### Sheets that contain chlorine: layer spacing and energy above the bulk

Calculated values of layer spacing and energy above the bulk are given below for 14 sheets that contain chlorine. All were obtained with SevenNet-l3i5+D3(BJ) using SevenNet.

```
crystal         form  layer spacing (Å)  energy above the bulk (J/m²)
CuHClF      4 layers             5.6062                          0.59
Re3Se4Cl    2 layers             8.0291                          0.43
In2NCl      2 layers             5.4346                          0.40
Hf2PS2Cl    4 layers             5.8973                          0.39
ZrHf3N4Cl4  2 layers             9.1859                          0.33
ZrNCl       2 layers             9.2131                          0.31
Zr2BrN2Cl   2 layers             9.4676                          0.29
BiTeCl      2 layers             6.2773                          0.28
GaTeCl      2 layers             7.3553                          0.23
CdCl2       5 layers             5.8050                          0.20
MgCl2       2 layers             5.7092                          0.20
Cd2I3Cl     2 layers             6.7703                          0.20
MgCdCl4     2 layers             5.8293                          0.20
LiBiCl4     3 layers             5.9350                          0.17
```

Of all entries, the energy above the bulk is highest for CuHClF (0.59 J/m²) and lowest for LiBiCl4 (0.17 J/m²). The values in the table give no indication of a clear link between the layer spacing and the energy above the bulk.